Calculations with PBE in GPAW 26.7.0 gave the maximum shift of a host atom and defect formation energy of 8 point defects in crystals that contain selenium, which the table reports.

```
crystal   crystal structure                                                    defect  max. shift of a host atom (Å)  defect formation energy (eV)
GeSeS                     –                 S-on-Se antisite, sheet, cell of 36 atoms                            0.0                          -0.2
Sb4Te5Se                  –  Se-on-Te antisite (site 2 of 3), sheet, cell of 20 atoms                            0.1                          -0.2
PdSe2                  Pa-3                              Pd vacancy, cell of 23 atoms                            0.1                           0.7
LaPd3Se4              Pm-3n                              Pd vacancy, cell of 31 atoms                            0.1                           0.5
Zn2SeS                 P3m1                Zn vacancy (site 6 of 6), cell of 35 atoms                            0.2                           3.1
PtTeSe                    –  Se-on-Pt antisite (site 3 of 3), sheet, cell of 36 atoms                            0.2                           1.6
Cd3TeSeS               P3m1      Cd vacancy (next to 3 Se and 1 Te), cell of 23 atoms                            0.3                           2.7
Cd2TeSe               P-4m2                       Cd-on-Te antisite, cell of 32 atoms                            0.7                           2.3
```

The maximum shift of a host atom is largest for the Cd-on-Te antisite in Cd2TeSe, at 0.7 Å, and smallest for the S-on-Se antisite in GeSeS, at 0.0 Å. Crystals with a larger maximum shift of a host atom tend to have a higher defect formation energy. The tendency does not hold for the Cd-on-Te antisite in Cd2TeSe compared with the Zn vacancy in Zn2SeS. Although the maximum shift of a host atom of the Cd-on-Te antisite in Cd2TeSe is larger, at 0.7 Å against 0.2 Å, its defect formation energy of 2.3 eV is lower than the 3.1 eV of the Zn vacancy in Zn2SeS.